### Calculated degree of spin polarisation near the Fermi level, maximum atomic spin moment and formation energy of crystals that contain iron

Using the unnamed code at the r2SCAN level, we obtain the degree of spin polarisation near the Fermi level, maximum atomic spin moment and formation energy of 14 crystals that contain iron, listed in the table.

| crystal | degree of spin polarisation (%) | max. spin moment of an atom (μB) | formation energy (eV/atom) |
|---|---|---|---|
| Fe7Co (Fm-3m) | 71.4 | 2.91 | 0.087 |
| Fe7Ni (Fm-3m) | 72.8 | 2.92 | 0.073 |
| Fe7Ni2 (P-31m) | 55.8 | 2.96 | 0.034 |
| FeNiSb (half-Heusler) | 73.4 | 3.29 | −0.026 |
| FeCoNi2 (F-43m) | 71.6 | 3.01 | −0.030 |
| FeCo4Ni4 (I4/mmm) | 72.0 | 3.00 | −0.031 |
| Fe2IrSn (F-43m) | 35.0 | 3.12 | −0.043 |
| V2AlFe3 (P4/mmm) | 66.3 | 1.85 | −0.135 |
| Fe2Co3Ni2Pt (Pmmm) | 54.0 | 3.09 | −0.141 |
| Fe4Co3Ni (I4/mmm) | 66.8 | 3.11 | −0.161 |
| Fe2NiPt5 (I4/mmm) | 39.2 | 3.54 | −0.287 |
| Ba2Fe2Se2Cl2O (I4/mmm) | 97.2 | 3.52 | −1.720 |
| SrLaFe2O5 (P4/mmm) | 61.5 | 3.71 | −2.487 |
| Ba2NbFeO6 (P4/mmm) | 52.1 | 3.80 | −2.815 |

The maximum atomic spin moment and the formation energy tend to run in opposite directions: where the maximum atomic spin moment is larger, the formation energy is usually lower. A case that does not fit is the comparison of FeNiSb (maximum atomic spin moment 3.29 μB, formation energy −0.026 eV/atom) with V2AlFe3 (maximum atomic spin moment 1.85 μB, formation energy −0.135 eV/atom), where the larger maximum atomic spin moment is accompanied by a higher formation energy. For the 3 crystals that contain oxygen, the mean formation energy is −2.341 eV/atom, compared with −0.060 eV/atom for the rest. Fe7Co has the highest formation energy in the table (0.087 eV/atom), and Ba2NbFeO6 has the lowest formation energy (−2.815 eV/atom). The maximum atomic spin moment barely separates Fe2NiPt5 (3.54 μB) from Ba2Fe2Se2Cl2O (3.52 μB), while the formation energy does: −0.287 eV/atom against −1.720 eV/atom.